In this section we turn to 8 crystals that contain oxygen, whose longitudinal speed of sound, mean nearest-neighbour distance and Poisson's ratio were calculated with PBEsol using the unnamed plane-wave code and are set out in the table below.

| crystal | longitudinal speed of sound (km/s) | mean nearest-neighbour distance (Å) | Poisson's ratio |
|---|---|---|---|
| Pb2BiSb3S6O6 (P1) | 3.9 | 2.2264 | 0.3333 |
| NaMoSO (R3m) | 5.8 | 2.2663 | 0.2672 |
| ZnIn2O4 (spinel) | 5.9 | 2.0655 | 0.3228 |
| Y5In3O12 (P1) | 6.2 | 2.1777 | 0.3265 |
| ZnO (rock salt) | 6.3 | 2.1325 | 0.3355 |
| ScGa4In3O12 (C2/m) | 6.8 | 1.9841 | 0.3197 |
| Li2NbSbO6 (P4/m) | 7.7 | 2.0449 | 0.2361 |
| RuO2 (Pa-3) | 8.2 | 1.9720 | 0.2795 |

Comparing the mean nearest-neighbour distance with the longitudinal speed of sound, one finds that a larger mean nearest-neighbour distance goes with a lower longitudinal speed of sound in most of the table. A departure from this tendency is seen for NaMoSO and Pb2BiSb3S6O6. Of the two, NaMoSO has the larger mean nearest-neighbour distance, 2.2663 Å compared with 2.2264 Å, whereas its longitudinal speed of sound, 5.8 km/s, is higher than the 3.9 km/s of Pb2BiSb3S6O6. The longitudinal speeds of sound range from 3.9 km/s for Pb2BiSb3S6O6 up to 8.2 km/s for RuO2.